### Band gaps for a set of crystals that contain bromine

Here we give the band gaps of 9 crystals that contain bromine. The values come from TPSS calculations in Quantum ESPRESSO. The crystal structures were relaxed beforehand with r2SCAN. The mean atomic mass needs no calculation. The formula fixes it.

| crystal | structure | mean atomic mass (u) | band gap (eV) |
|---|---|---|---|
| Li3BrO | Pm-3m | 23.34 | 4.601 |
| LiBr | rock salt | 43.42 | 5.203 |
| CaBrCl | P2/m | 51.81 | 5.117 |
| NaCaBr3 | cubic perovskite | 60.56 | 3.471 |
| CaBr2 | Pnnm | 66.63 | 4.901 |
| KAgBr2 | P-3m1 | 76.69 | 2.512 |
| LaBr3 | P6_3/m | 94.66 | 3.535 |
| Cs3MnBr5 | I4/mcm | 94.80 | 3.419 |
| Cs2ZrI3Br3 | R3m | 108.61 | 2.135 |

As a rule, the mean atomic mass is lower where the band gap is larger. The rule does not always hold. Among the departures from this tendency is CaBrCl. Its band gap of 5.117 eV exceeds the 4.601 eV of Li3BrO, whereas its mean atomic mass (51.81 u) is higher than the 23.34 u found for Li3BrO. The band gap is almost equal for NaCaBr3 (3.471 eV) and Cs3MnBr5 (3.419 eV). The mean atomic mass is not: 60.56 u for NaCaBr3, 94.80 u for Cs3MnBr5. LiBr has the largest band gap in the table, 5.203 eV. Cs2ZrI3Br3 has the smallest, 2.135 eV.